We calculate maximum zone-centre phonon frequency without LO shift, band gap and lattice parameter a for 6 crystals with the antifluorite structure with PBEsol+D3(BJ), using SIESTA, and list them below. The formula alone fixes the mean atomic mass, so no calculation enters that column.

| crystal | max. phonon at Γ, no LO shift (cm⁻¹) | band gap (eV) | a (Å) | mean atomic mass (u) |
|---|---|---|---|---|
| Li2O | 579 | 4.97 | 4.55 | 10.0 |
| Li2S | 433 | 3.25 | 5.60 | 15.3 |
| Na2S | 229 | 2.66 | 6.41 | 26.0 |
| K2S | 190 | 2.57 | 7.21 | 36.8 |
| Mg2Si | 304 | 0.18 | 6.29 | 25.6 |
| Ag2S | 115 | 0.00 | 6.04 | 82.6 |

The largest band gap belongs to Li2O (4.97 eV), the smallest to Ag2S (0.00 eV). As a rule, where the maximum zone-centre phonon frequency without LO shift is higher, the band gap is larger too.

Not every pair follows the rule. The maximum zone-centre phonon frequency without LO shift of Mg2Si is higher than that of Na2S, 304 cm⁻¹ against 229 cm⁻¹, yet its band gap, 0.18 eV, is smaller than that of Na2S, 2.66 eV. Down one group, the band gap falls at each step: Li2S 3.25 eV, Na2S 2.66 eV, K2S 2.57 eV. PBEsol+D3(BJ) usually underestimates band gaps compared with measurement.